## Electron affinity and minimum direct gap in films that contain tantalum

Calculations with PBE in GPAW give the electron affinity and minimum direct gap of the 10 films that contain tantalum shown in the table. The calculations use structures relaxed earlier with PBEsol.

| crystal | crystal structure | film | electron affinity (eV) | minimum direct gap (eV) |
|---|---|---|---|---|
| LiLa2TaO6(010) | P2_1/c | 11.5 Å | 2.1 | 3.59 |
| Ta3N5(001) | – | 10 Å, Ta at the surface | 3.5 | 1.40 |
| LaTaSi2O8(100) | I-4m2 | 10.3 Å | 3.8 | 3.16 |
| LiTaO3(11-20) | R3c | 7.7 Å | 3.9 | 3.12 |
| Ta2O5(100) | Pmmn | 3.8 Å | 3.9 | 2.88 |
| TaInO4(001) | – | 8 Å, O at the surface | 3.9 | 2.65 |
| Ta2VN5(001) | – | 10 Å, V at the surface | 4.5 | 1.03 |
| Ta3In3Te4O8(001) | – | 8 Å, Te at the surface | 4.5 | 0.69 |
| TaNO(100) | C2/m | 12.4 Å | 4.6 | 2.47 |
| Ta3In3Se4O8(001) | – | 8 Å, Se at the surface | 5.4 | 0.89 |

A larger minimum direct gap tends to go with a smaller electron affinity. The tendency does not hold for LiTaO3(11-20) and Ta3N5(001): the minimum direct gap of LiTaO3(11-20) is larger (3.12 eV against 1.40 eV), while its electron affinity is larger (3.9 eV against 3.5 eV).

The minimum direct gap averages 1.41 eV among the 3 crystals that contain indium and 2.52 eV among the rest. LiLa2TaO6(010) has the largest minimum direct gap in the table, at 3.59 eV, and Ta3In3Te4O8(001) the smallest, at 0.69 eV.